Below are PBE values of volume per atom, density and minimum direct gap for 7 crystals of space group Imma that contain oxygen, all calculated with VASP 6.6.1.

```
crystal    volume per atom (Å³)  density (g/cm³)  minimum direct gap (eV)
Ca3SiO                     21.1              2.6                    0.145
CaCeZr2O7                  13.7              5.2                    1.125
SrTiO3                     12.2              5.0                    1.878
Mg2SnO4                    11.9              4.6                    2.548
SrZrO3                     14.2              5.3                    3.676
SrHfO3                     13.9              7.5                    4.105
YAlO3                      10.4              5.2                    4.391
```

The largest minimum direct gap in the table belongs to YAlO3 (4.391 eV), the smallest minimum direct gap to Ca3SiO (0.145 eV). Across the table, a larger minimum direct gap and a higher density generally occur together. Mg2SnO4 runs against this trend: its minimum direct gap is larger than that of CaCeZr2O7 (2.548 eV against 1.125 eV), yet its density is lower (4.6 g/cm³ against 5.2 g/cm³). Replacing one element by the next member down its group raises the minimum direct gap each time (SrTiO3 1.878 eV, SrZrO3 3.676 eV, SrHfO3 4.105 eV).